# Crystals that contain sulfur: transverse speed of sound, formation energy, longitudinal speed of sound and Young's modulus

All 13 crystals that contain sulfur in the table were run through the unnamed plane-wave code with r2SCAN to obtain their transverse speed of sound, formation energy, longitudinal speed of sound and Young's modulus.

\begin{tabular}{lrrrrr}
\hline
crystal & structure & transverse speed of sound (km/s) & formation energy (eV/atom) & longitudinal speed of sound (km/s) & Young's modulus (GPa) \\
\hline
In2Au2SeS3 & C2 & 1.4 & -0.4551 & 2.45 & 30.90 \\
La3Te2S & I4/mmm & 2.2 & -1.9876 & 4.02 & 75.94 \\
Ge3SeS2 & P-3m1 & 3.2 & -0.1462 & 5.24 & 122.05 \\
Sn3PbSeS3 & P4/mmm & 2.3 & -0.4538 & 4.09 & 79.95 \\
La3TeS2 & I4/mmm & 2.4 & -2.1572 & 4.47 & 89.92 \\
Ca2CdHgS4 & P3m1 & 1.5 & -1.3165 & 3.94 & 23.84 \\
CdS & P6\_3mc & 1.9 & -0.8251 & 4.20 & 46.64 \\
AgGaS2 & P3m1 & 2.0 & -0.5086 & 4.56 & 59.26 \\
In2S3 & R-3c & 2.4 & -0.7680 & 4.97 & 74.49 \\
Cd5HgSeS5 & P31m & 1.7 & -0.7171 & 3.88 & 44.40 \\
MgZnS2 & P3m1 & 2.9 & -1.3147 & 5.81 & 68.61 \\
Be2CdHgS4 & P3m1 & 2.4 & -0.7247 & 4.70 & 75.55 \\
Mg3SeS2 & Imm2 & 2.8 & -1.5942 & 5.75 & 53.66 \\
\hline
\end{tabular}

Ge3SeS2 has the highest transverse speed of sound of the set, 3.2 km/s, while the lowest transverse speed of sound is that of In2Au2SeS3, 1.4 km/s. As a rule, though with exceptions, the transverse speed of sound is higher in crystals whose longitudinal speed of sound is higher. Compared with La3Te2S, CdS has a higher longitudinal speed of sound, 4.20 km/s against 4.02 km/s, and nevertheless a lower transverse speed of sound, 1.9 km/s against 2.2 km/s. Those that contain cadmium, 4 in number, average a transverse speed of sound of 1.9 km/s. For the other crystals the mean is 2.4 km/s. Whether every crystal listed here can actually be made is not settled by calculations like these, and some are known only on paper.